## Crystals with the cubic perovskite structure, formation energy, maximum zone-centre phonon frequency without LO shift and lattice parameter a

I calculated the formation energy, maximum zone-centre phonon frequency without LO shift and lattice parameter a of 15 crystals with the cubic perovskite structure with PET-OMat-S in UPET, and the table below lists the results.

```
crystal  formation energy (eV/atom)  max. phonon at Γ, no LO shift (cm⁻¹)  a (Å)
SrCuH3                       −0.320                                976.48  3.763
LiSrH3                       −0.531                               1073.76  3.803
KCrH3                         0.001                               1011.84  3.898
SrAuH3                       −0.308                                915.66  3.965
KSnH3                         0.093                                529.60  4.369
YCoS3                        −0.745                                289.29  4.475
NdFeS3                       −0.909                                347.94  4.546
PrFeS3                       −0.938                                343.65  4.557
YMnS3                        −0.933                                387.60  4.592
KSrH3                         0.052                               1243.74  4.622
YTiS3                        −1.260                                444.93  4.671
LuFeTe3                      −0.011                                197.65  5.147
RbHgBr3                      −1.073                                130.74  5.648
CsPbBr3                      −1.440                                 77.29  6.006
CsPbI3                       −1.137                                 61.01  6.395
```

Crystals with a higher formation energy mostly have a higher maximum zone-centre phonon frequency without LO shift as well, though not without exceptions. Compare LuFeTe3 with YTiS3: the first has the higher formation energy (−0.011 eV/atom against −1.260 eV/atom) and still the lower maximum zone-centre phonon frequency without LO shift (197.65 cm⁻¹ against 444.93 cm⁻¹). The highest formation energy here belongs to KSnH3, at 0.093 eV/atom. At the other end is CsPbBr3, with −1.440 eV/atom.